For 10 crystals of four elements, minimum optical phonon frequency, maximum zone-centre phonon frequency without LO shift, mean nearest-neighbour distance and formation energy were computed using LDA in CP2K, and the results are collected below.

| crystal | structure | min. optical phonon at Γ (cm⁻¹) | max. phonon at Γ, no LO shift (cm⁻¹) | mean nearest-neighbour distance (Å) | formation energy (eV/atom) |
|---|---|---|---|---|---|
| SnBiSbSe4 | I-4m2 | -105 | 138.5 | 2.86 | -0.19 |
| AlInBiAs | R3m | 39 | 349.1 | 2.55 | -0.13 |
| SnBi2Te2Se2 | R3m | 38 | 166.0 | 2.95 | -0.26 |
| ZnHgSeS | Pmm2 | 35 | 286.2 | 2.40 | -0.50 |
| Sc2AlInN4 | Pmmm | 42 | 668.5 | 2.13 | -1.50 |
| Cd2Hg2SeS3 | P3m1 | 22 | 290.0 | 2.53 | -0.44 |
| Zn3Cd2Se2S3 | R3m | 31 | 343.3 | 2.37 | -0.71 |
| GaIn2SbAs2 | Imm2 | 52 | 252.8 | 2.53 | -0.20 |
| SnPb2SeS2 | I4/mmm | 31 | 172.2 | 2.89 | -0.54 |
| AlGa2AsN4 | P-4m2 | -172 | 687.9 | 1.95 | -0.52 |

Broadly, where the maximum zone-centre phonon frequency without LO shift is higher, the mean nearest-neighbour distance is smaller. AlInBiAs and ZnHgSeS go against this: AlInBiAs has the higher maximum zone-centre phonon frequency without LO shift (349.1 cm⁻¹ against 286.2 cm⁻¹), yet its mean nearest-neighbour distance is larger, 2.55 Å against 2.40 Å. The mean nearest-neighbour distance ranges from 1.95 Å for AlGa2AsN4 to 2.95 Å for SnBi2Te2Se2. Phonon table: frequencies listed as negative are imaginary. An imaginary frequency shows that this form of the structure is not stable.